### Table of maximum atomic spin moment and density of states near the Fermi level for crystals that contain barium

Below are maximum atomic spin moment and density of states near the Fermi level of 12 crystals that contain barium. All values were calculated with r2SCAN using VASP. Geometry relaxation was done separately, with PBEsol.

| crystal | structure | max. spin moment of an atom (μB) | DOS within 0.2 eV of the Fermi level (states/eV per atom) |
|---|---|---|---|
| BaMn2As2 | I4/mmm | 2.410 | 0.56 |
| BaRu2Sb2S | P4/mmm | 0.868 | 0.63 |
| BaMnPb2 | I4/mmm | 4.003 | 0.62 |
| Ba2Mn3As2O2 | I-4m2 | 4.182 | 0.25 |
| BaHfTi2O6 | R32 | 0.804 | 0.30 |
| BaMnSn2 | I4/mmm | 3.850 | 0.71 |
| BaMn3O4 | Cmmm | 3.923 | 0.32 |
| Ba2TaFeO6 | P4/mmm | 3.963 | 0.14 |
| BaFeO3 | cubic perovskite | 3.393 | 0.15 |
| Ba2TiMnSe6 | P-3m1 | 3.082 | 0.27 |
| BaCrSb2 | I4/mmm | 3.655 | 0.66 |
| BaFe3O4 | Cmmm | 3.279 | 0.38 |

Of all entries, Ba2Mn3As2O2 reaches the largest maximum atomic spin moment (4.182 μB), while BaHfTi2O6 has the smallest (0.804 μB). No clear relation between maximum atomic spin moment and density of states near the Fermi level appears in this table.

These results say nothing about whether each crystal can be made. Some exist only on paper so far.